**Sheets that contain sulfur: electron affinity, ionisation energy and minimum direct gap**

The table lists the electron affinity, ionisation energy and minimum direct gap of 6 sheets that contain sulfur. The values were calculated with PBE+D3 in Quantum ESPRESSO 7.5. The geometries come from an earlier relaxation with PBE+D3(BJ).

```
crystal                          form  electron affinity (eV)  ionisation energy (eV)  minimum direct gap (eV)
SnS2                     single layer                   5.190                     6.8                      1.8
GaS                          3 layers                   4.014                     5.8                      1.8
InS      turned 180°, S over a hollow                   4.748                     6.1                      1.4
SnSeS                        3 layers                   5.256                     6.1                      1.0
Bi2Te2S                      2 layers                   4.535                     5.1                      0.7
Sb2S3                        2 layers                   5.120                     5.6                      0.5
```

The minimum direct gap and the ionisation energy tend to rise together. A larger minimum direct gap usually goes with a higher ionisation energy. GaS goes against this tendency when set beside InS. Its minimum direct gap is larger (1.8 eV against 1.4 eV). Its ionisation energy is lower (5.8 eV against 6.1 eV).